### Calculated density, formation energy and mean nearest-neighbour distance for crystals that contain aluminium

Listed below are 12 crystals that contain aluminium together with their density, formation energy and mean nearest-neighbour distance. The values come from PET-MAD-S 1.6 calculations performed in UPET. The mean atomic mass given in the table is derived from the composition alone.

```
crystal              density (g/cm³)  formation energy (eV/atom)  mean atomic mass (u)  mean nearest-neighbour distance (Å)
Sc2AlBN4 (R3m)                  4.18                       -1.04                 22.97                                2.049
Hf2Al4C5 (R-3m)                 6.72                       -0.57                 47.72                                2.079
YSc2AlGaN5 (Cm)                 5.14                       -1.51                 34.56                                2.098
Al3AsP2 (Cm)                    2.83                       -0.69                 36.30                                2.385
Al6GaInAs2P6 (Cm)               3.27                       -0.62                 42.63                                2.389
AlAgS2 (Pm)                     4.21                       -0.41                 49.74                                2.389
AlInP2 (R3m)                    3.67                       -0.53                 50.94                                2.412
Al2BiAs (R3m)                   5.12                       -0.23                 84.47                                2.544
LaAlAsP (Pmm2)                  3.93                       -0.83                 67.95                                2.631
Zr4Al2SbP (Pm)                  6.05                       -0.81                 71.45                                2.686
Hf4AlGa (P4/nbm)               11.28                       -0.40                135.11                                2.785
Zr10AlGaSn6 (P-31m)             7.39                       -0.71                 95.62                                2.871
```

Among the crystals listed, Zr10AlGaSn6 has the largest mean nearest-neighbour distance, at 2.871 Å, while Sc2AlBN4 has the smallest, at 2.049 Å. In general, the mean nearest-neighbour distance rises with the mean atomic mass, though not in every case. Hf2Al4C5 and Al3AsP2 run counter to this tendency. Hf2Al4C5 has the higher mean atomic mass of the two, 47.72 u against 36.30 u, but a smaller mean nearest-neighbour distance, 2.079 Å against 2.385 Å. Calculations of this kind do not show whether all of these crystals can be made, and some of them exist only on paper.